Surface energy, electron affinity and ionisation energy of films with (110) faces

The table below lists the surface energy, electron affinity and ionisation energy of 17 films with (110) faces. All values were calculated with PBEsol in VASP.

```
crystal,crystal structure,film,surface energy (J/m²),electron affinity (eV),ionisation energy (eV)
Li3ICl2(110),I4/mmm,5.5 Å,0.05,1.6,6.722
Cs2RbI3(110),I4/mmm,15.1 Å,0.07,1.6,5.501
Sc2GaN3(110),I4/mmm,4.4 Å,1.13,2.6,3.837
ScAlN2(110),P4/mmm,17.2 Å,1.13,2.7,3.653
Sc3InN4(110),P4/mmm,4.5 Å,1.16,2.8,3.845
ZnTe(110),zinc blende,4.3 Å,0.28,3.0,5.347
Sc4AlN5(110),I4/mmm,8.8 Å,1.21,3.3,3.590
YSc4N5(110),I4/m,20.4 Å,1.97,3.8,3.899
HfPtGe(110),half-Heusler,4.3 Å,2.00,4.0,4.175
CdTe(110),zinc blende,20.6 Å,0.28,4.2,5.231
HgCdTe2(110),Pmc2_1,11.9 Å,0.19,4.3,5.065
GaP(110),zinc blende,21.1 Å,0.89,4.3,5.281
MgSnAs2(110),I-42d,10.8 Å,0.63,4.4,5.179
AlP(110),zinc blende,15.5 Å,0.99,4.6,5.720
InAlSb2(110),I-42d,6.7 Å,0.56,4.7,4.806
GaCuSe2(110),I-42d,5.9 Å,0.40,4.7,5.322
Sb2AsS2(110),C2/m,14.7 Å,0.58,4.8,5.069
```

Of all the crystals in the table, HfPtGe(110) has the highest surface energy, at 2.00 J/m², and Li3ICl2(110) has the lowest surface energy, at 0.05 J/m². There is a tendency in the table: where the surface energy is higher, the ionisation energy is usually lower. It is a tendency, not a strict law, so some crystals may not follow it.

One exception is given by AlP(110) and HgCdTe2(110), with values of surface energy of 0.99 J/m² and 0.19 J/m² and values of ionisation energy of 5.720 eV and 5.065 eV. Here the crystal with the higher surface energy, AlP(110), has the higher ionisation energy. A second exception appears when we compare HfPtGe(110) with ScAlN2(110). The surface energy of HfPtGe(110) is 2.00 J/m², against 1.13 J/m² for ScAlN2(110), yet its ionisation energy of 4.175 eV is higher than the 3.653 eV of ScAlN2(110). The 5 crystals that contain nitrogen have a mean surface energy of 1.32 J/m², while the rest have a mean of 0.58 J/m².